Point defects in crystals that contain sulfur: defect formation energy, gap between filled and empty levels and maximum shift of a host atom

The defect formation energy, gap between filled and empty levels and maximum shift of a host atom given here for 14 point defects in crystals that contain sulfur are calculated values (PBE, VASP).

| crystal | crystal structure | defect | defect formation energy (eV) | gap between filled and empty levels (eV) | max. shift of a host atom (Å) |
|---|---|---|---|---|---|
| Hg6TeSe2S3 | P3m1 | S-on-Se antisite (site 1 of 2), cell of 36 atoms | 0.2 | 0.000 | 0.09 |
| Pb2SeS | Pmmm | Se-on-S antisite, +0.75% biaxial strain in the (100) plane, cell of 32 atoms | −0.1 | 0.221 | 0.05 |
| Cd5HgTe3S3 | Pm | Cd vacancy (site 2 of 5), cell of 23 atoms | 2.2 | 0.299 | 1.24 |
| Zn5TeSeS3 | R3m | Se-on-S antisite (site 3 of 3), cell of 30 atoms | 0.1 | 0.272 | 0.11 |
| NaInSO | Pmm2 | O vacancy, cell of 31 atoms | 3.4 | 0.631 | 0.32 |
| MnSO4 | Cmcm | S interstitial, cell of 37 atoms | 3.1 | 1.383 | 1.95 |
| Zn2SeS | R3m | Zn vacancy (next to 1 S and 3 Se), cell of 27 atoms | 3.3 | 0.000 | 0.18 |
| ZnS | R3m | S vacancy (site 4 of 5), cell of 29 atoms | 2.0 | 2.010 | 0.49 |
| SnPb2SeS2 | P3m1 | Sn vacancy, +1% biaxial strain in the (0001) plane, cell of 23 atoms | 1.6 | 0.000 | 0.28 |
| MgGeSeS | R3m | Se vacancy, cell of 27 atoms | 2.1 | 0.871 | 0.45 |
| Zn4TeSe2S | P3m1 | Se interstitial, cell of 33 atoms | 1.9 | 0.538 | 1.05 |
| LiAuS | Fddd | Au vacancy, cell of 23 atoms | 1.2 | 0.000 | 0.17 |
| AgGaS2 | I-42d | Ga vacancy, cell of 31 atoms | 4.3 | 0.000 | 0.23 |
| PdS | P4_2/m | Pd vacancy (site 2 of 3), cell of 31 atoms | 2.2 | 0.000 | 0.06 |

- Of the crystals in the table, the S interstitial in MnSO4 has the largest maximum shift of a host atom (1.95 Å) and the Se-on-S antisite in Pb2SeS the smallest maximum shift of a host atom (0.05 Å).
- In general, the maximum shift of a host atom is larger where the gap between filled and empty levels is larger.
- The Se-on-S antisite in Zn5TeSeS3 and the Sn vacancy in SnPb2SeS2 do not follow this trend. The Se-on-S antisite in Zn5TeSeS3 has the larger gap between filled and empty levels (0.272 eV against 0.000 eV), but its maximum shift of a host atom is smaller (0.11 Å against 0.28 Å).
- A further exception is the Se-on-S antisite in Pb2SeS: its gap between filled and empty levels of 0.221 eV is larger than that of the Zn vacancy in Zn2SeS (0.000 eV), yet its maximum shift of a host atom of 0.05 Å is smaller than that of the Zn vacancy in Zn2SeS (0.18 Å).

The defects are treated as neutral. Defect energies are given with respect to exchange of atoms with the pure elements.